Calculated lattice parameter a and bulk modulus of crystals of space group Fm-3m that contain fluorine

Listed are 13 crystals of space group Fm-3m that contain fluorine with their lattice parameter a and bulk modulus, each calculated with PET-OMat-S in UPET 0.3.1.

| crystal | a (Å) | bulk modulus (GPa) |
|---|---|---|
| Cs2SiF6 | 9.05 | 17 |
| Rb2SiF6 | 8.60 | 18 |
| Tl2SiF6 | 8.65 | 20 |
| K2SiF6 | 8.26 | 20 |
| K2NaWF6 | 8.73 | 39 |
| RbKCo2F6 | 8.31 | 68 |
| HfCoF6 | 8.10 | 81 |
| MnZnF6 | 7.74 | 84 |
| ZrNiF6 | 8.08 | 84 |
| HfNiF6 | 8.04 | 87 |
| TiNiF6 | 7.80 | 89 |
| VMoCl2F6 | 8.28 | 91 |
| VCrCl2F6 | 8.09 | 102 |

A larger lattice parameter a mostly goes with a lower bulk modulus. A counterexample is VCrCl2F6, whose lattice parameter a of 8.09 Å is larger than the 7.74 Å of MnZnF6, while its bulk modulus, 102 GPa, is higher than the 84 GPa found for MnZnF6. VMoCl2F6 and ZrNiF6 form another exception. Although the lattice parameter a of VMoCl2F6 is larger (8.28 Å against 8.08 Å), its bulk modulus is higher (91 GPa against 84 GPa).